Point defects in crystals that contain sulfur and their calculated maximum atomic spin moment and maximum gap near the Fermi level

Calculated values of the maximum atomic spin moment and maximum gap near the Fermi level are reported for 8 point defects in crystals that contain sulfur. All calculations were performed with the unnamed plane-wave code at the r2SCAN level. The geometries used here were obtained from an earlier relaxation with PBE.

```
crystal,crystal structure,defect,max. spin moment of an atom (μB),max. gap near the Fermi level (eV)
Mg2Zn3SnSe3S3,P31m,"Sb-doped, cell of 36 atoms",0.2,0.233
Cr4AlCuS8,F-43m,"Cd-doped, cell of 28 atoms",2.8,0.411
NbAu3Se3S,R3m,"W-doped, cell of 32 atoms",0.5,0.599
SnS2,Fd-3m,"Sn vacancy, cell of 47 atoms",0.5,0.599
Ga2Te2S,Cc,"Ga vacancy (next to 1 S and 3 Te), cell of 39 atoms",0.1,0.628
HgS,P3_221,"Sb-doped, cell of 24 atoms",0.3,0.681
MnS,Cmc2_1,"S vacancy, cell of 31 atoms",4.2,1.708
Al2S3,Cc,"I-doped, cell of 30 atoms",0.2,2.120
```

The maximum gaps near the Fermi level are not ordered in any evident manner by the maximum atomic spin moments. Among the crystals listed, I-doped Al2S3 exhibits the largest maximum gap near the Fermi level, at 2.120 eV, while Sb-doped Mg2Zn3SnSe3S3 exhibits the smallest, at 0.233 eV.